### Table of computed mean nearest-neighbour distance and formation energy for crystals of space group F-43m that contain oxygen

Below we give the mean nearest-neighbour distance and formation energy for 11 crystals of space group F-43m that contain oxygen, as calculated with SevenNet-l3i5 in SevenNet. The mean atomic mass does not come from the calculations but follows directly from the formula.

| crystal | mean nearest-neighbour distance (Å) | formation energy (eV/atom) | mean atomic mass (u) |
|---|---|---|---|
| CaSeO4 | 1.90 | -1.1759 | 30.51 |
| ZnIn4CdO8 | 2.16 | -1.4834 | 54.65 |
| ZnGa4CdO8 | 2.03 | -1.6945 | 41.76 |
| Al4CdSnO8 | 2.01 | -2.3405 | 33.36 |
| BaSrZrPbO6 | 2.29 | -2.4427 | 61.94 |
| ZnAl4CdO8 | 1.96 | -2.5200 | 29.55 |
| BaSrZrSnO6 | 2.26 | -2.7184 | 53.09 |
| BaSrHfSnO6 | 2.25 | -2.7929 | 61.81 |
| HfSiO4 | 1.68 | -3.0687 | 45.10 |
| BaSrDyTaO6 | 2.23 | -3.1473 | 66.44 |
| BaSrScTaO6 | 2.20 | -3.1842 | 54.69 |

The mean nearest-neighbour distance and the mean atomic mass follow a common trend: where the mean nearest-neighbour distance is larger, the mean atomic mass is usually higher too. Compared with HfSiO4, Al4CdSnO8 has a larger mean nearest-neighbour distance (2.01 Å against 1.68 Å), yet a lower mean atomic mass (33.36 u against 45.10 u), contrary to the trend. Another exception involves BaSrDyTaO6 and BaSrZrSnO6. Here BaSrZrSnO6 shows the larger mean nearest-neighbour distance, 2.26 Å against 2.23 Å, and nevertheless a lower mean atomic mass, 53.09 u against 66.44 u for BaSrDyTaO6.

Such calculations cannot tell whether each crystal is accessible in practice. Some of the structures exist only on paper.